Screening results: density, volume per atom and formation energy for crystals that contain boron

For this screening we calculated the density, volume per atom and formation energy of 12 crystals that contain boron using LDA as implemented in SIESTA, and the results are collected in the table. The mean atomic mass listed for each crystal is fixed by its formula and is not an outcome of the calculations.

```
crystal	structure	density (g/cm³)	volume per atom (Å³)	mean atomic mass (u)	formation energy (eV/atom)
AlB4PN4	R3m	3.382	7.72	15.72	-1.15
ScBN2	P4/mmm	3.900	8.92	20.95	-0.54
BS	NiAs type	3.421	10.41	21.44	0.59
B2AsN	P3m1	4.818	9.52	27.64	-0.16
CoNiB2	I-4m2	7.609	7.60	34.81	-0.44
InB2P3	Fmm2	3.582	17.72	38.23	0.24
BSbN2	P-3m1	5.015	13.29	40.15	0.15
InBP2	R3	4.023	19.35	46.89	0.25
Al4B4Sb5As3	P3m1	4.874	20.97	61.55	0.15
Ga5BAs6	P3m1	5.335	20.98	67.41	-0.18
Al3B5Sb8	Imm2	4.888	23.55	69.32	0.60
Hf3Co2RuB3	Amm2	12.498	11.62	87.43	-0.80
```

Sorting the table by volume per atom shows that the mean atomic mass mostly increases along with it, in the sense that a larger volume per atom tends to go with a higher mean atomic mass. An exception to this trend shows up with InBP2 and Hf3Co2RuB3. Although InBP2 has the larger volume per atom of the two (19.35 Å³ against 11.62 Å³), its mean atomic mass is lower, at 46.89 u against 87.43 u.

With LDA, volumes are usually a bit smaller than measured, so the densities here are likely a bit high.